The table below lists ionisation energy, electron affinity and surface energy for 12 films with (100) faces that contain phosphorus. All values were calculated with PBE in CP2K.

```
crystal	crystal structure	film	ionisation energy (eV)	electron affinity (eV)	surface energy (J/m²)
AlPO4(100)	I-4	10.2 Å	8.36	4.54	1.11
ScPO4(100)	I-4	5.7 Å	7.89	3.21	0.33
Al3AsP2(100)	Imm2	11.8 Å	5.73	4.52	0.85
AlGa4P5(100)	Imm2	5.8 Å	5.62	5.07	0.85
GaAlP2(100)	P-4m2	13.6 Å	5.50	4.46	0.85
Na3PSe4(100)	P-42_1c	18.4 Å	5.34	4.11	0.27
Li3PSe4(100)	I-42m	6.0 Å	5.24	3.38	0.35
In5AsP4(100)	Imm2	6.4 Å	5.21	4.51	0.60
GaIn2As2P(100)	I-4m2	4.2 Å	5.19	3.87	0.41
In5As2P3(100)	Imm2	6.4 Å	5.05	4.40	0.56
Al2GaP2N(100)	I-4m2	5.5 Å	4.87	4.66	0.95
LaY3P4(100)	I4/mmm	11.6 Å	3.93	3.89	0.68
```

Crystals with a larger electron affinity mostly have a higher surface energy as well. AlGa4P5(100) and AlPO4(100) go against this. AlGa4P5(100) has the larger electron affinity (5.07 eV against 4.54 eV), yet its surface energy is lower: 0.85 J/m² against 1.11 J/m². Compare also Na3PSe4(100) with Li3PSe4(100). The electron affinity is larger for Na3PSe4(100) (4.11 eV) than for Li3PSe4(100) (3.38 eV). The surface energy does not follow. It is lower for Na3PSe4(100) (0.27 J/m²) than for Li3PSe4(100) (0.35 J/m²). Mean electron affinity: 4.65 eV for the 5 crystals that contain aluminium, 3.91 eV for the rest. The electron affinity of AlGa4P5(100) is the largest in the set (5.07 eV). The electron affinity of ScPO4(100) is the smallest (3.21 eV).